For 11 point defects in crystals that contain magnesium, the change in volume per atom and distance to the site's neighbours were calculated with r2SCAN, using the unnamed code, and are listed below.

```
crystal      crystal structure                      defect  change in volume (%)  mean distance to neighbours (Å)
BaMg2Zn2Si3              P-4m2  La-doped, cell of 32 atoms                -1.616                           3.3875
Mg2InAgTe4               I-42m  Si-doped, cell of 32 atoms                -0.960                           2.6830
Mg2Si2AsP3                  C2                     6.67% S                -0.139                           2.4585
MgCd4Te4S                   Cm  Bi-doped, cell of 50 atoms                 0.251                           2.8371
Mg4Pd3                     R-3  Ag-doped, cell of 28 atoms                 1.033                           2.9879
MgB2                    P6/mmm   P-doped, cell of 72 atoms                 1.373                           1.9131
MgO                  rock salt                     3.7% Nb                 1.556                           2.2183
Mg2InCuS4                I-42m  Mn-doped, cell of 32 atoms                 1.935                           2.4011
Mg2ZnO3                  P-3m1  Cd-doped, cell of 36 atoms                 2.230                           2.2158
MgGeN2                  Pna2_1  Bi-doped, cell of 32 atoms                 4.055                           2.1999
Mg3Zn2O5                I4/mmm                      25% In                 9.841                           2.3911
```

The change in volume per atom is largest for Mg3Zn2O5 with 25% In, at 9.841 %, and smallest for La-doped BaMg2Zn2Si3, at -1.616 %. As a tendency, the crystals with the larger distances to the site's neighbours have the smaller changes in volume per atom. Mg3Zn2O5 with 25% In and P-doped MgB2 depart from this tendency. The distance to the site's neighbours of Mg3Zn2O5 with 25% In is larger (2.3911 Å against 1.9131 Å), but its change in volume per atom is larger (9.841 % against 1.373 %). For Mn-doped Mg2InCuS4 and Mg3Zn2O5 with 25% In, the distance to the site's neighbours nearly coincides (2.4011 Å, 2.3911 Å), while the change in volume per atom separates them (1.935 %, 9.841 %). A mean change in volume per atom of 4.542 % is found for the 3 crystals that contain oxygen, compared with 0.741 % for the rest.